Here the formation energy and density of 7 crystals of space group I-4m2 are shown. Each value was calculated in UPET, with PET-OMat-S as the method.

| crystal | formation energy (eV/atom) | density (g/cm³) |
|---|---|---|
| GeBi2Te2S2 | −0.07 | 6.73 |
| BaMgTa2N4 | −0.38 | 8.78 |
| LiCuAgS2 | −0.28 | 4.86 |
| Ga3Sb2P5 | −0.04 | 4.20 |
| ZrCoRuSi2 | −0.77 | 6.94 |
| AlIn2Sb2As | −0.15 | 4.97 |
| Si7Sn3 | 0.13 | 3.75 |

As a rule, crystals with a higher density are seen to have a lower formation energy, although there are exceptions. The trend does not hold everywhere. Compared with LiCuAgS2, GeBi2Te2S2 has a higher density (6.73 g/cm³ against 4.86 g/cm³), but its formation energy is higher (−0.07 eV/atom against −0.28 eV/atom). The density ranges from 3.75 g/cm³ for Si7Sn3 to 8.78 g/cm³ for BaMgTa2N4.